### Density, maximum atomic spin moment, degree of spin polarisation near the Fermi level and mean nearest-neighbour distance of crystals that contain ruthenium

The table below lists the density, maximum atomic spin moment, degree of spin polarisation near the Fermi level and mean nearest-neighbour distance of 10 crystals that contain ruthenium, all calculated with PBE in SIESTA 5.4.2.

| crystal | structure | density (g/cm³) | max. spin moment of an atom (μB) | degree of spin polarisation (%) | mean nearest-neighbour distance (Å) |
|---|---|---|---|---|---|
| CoRu | R-3m | 10.67 | 1.2 | 19.77 | 2.58 |
| ZrRuPb2O6 | P4/mmm | 8.52 | 1.2 | 32.19 | 2.18 |
| CoRu | Cmmm | 10.25 | 1.8 | 18.40 | 2.55 |
| TaRuO4 | Cmmm | 8.36 | 0.7 | 49.48 | 2.01 |
| Ca2TaRuO6 | P4/mmm | 6.05 | 0.8 | 45.56 | 2.10 |
| SrRu2PbO6 | I-42m | 7.81 | 1.2 | 31.63 | 2.13 |
| Ti2MnRu | P4/mmm | 7.44 | 0.8 | 46.32 | 2.62 |
| Hf2RuSiN4 | Pmmm | 10.39 | 0.8 | 11.66 | 2.09 |
| Sr2ZrRuO6 | C2/m | 5.77 | 1.3 | 98.35 | 2.13 |
| Ba2TiRuO6 | Fm-3m | 6.61 | 1.3 | 82.39 | 2.17 |

As a rule, though not in every case, the crystals with a higher density are those with a lower degree of spin polarisation near the Fermi level. A counterexample is TaRuO4, whose density (8.36 g/cm³) is higher than that of Ca2TaRuO6 (6.05 g/cm³) but whose degree of spin polarisation near the Fermi level (49.48 %) is higher than the value for Ca2TaRuO6 (45.56 %). At one end of the range sits Sr2ZrRuO6, whose degree of spin polarisation near the Fermi level is 98.35 %, and at the other end sits Hf2RuSiN4, with 11.66 %. For the 6 crystals that contain oxygen, the mean degree of spin polarisation near the Fermi level comes to 56.60 %, and for the rest it comes to 24.04 %.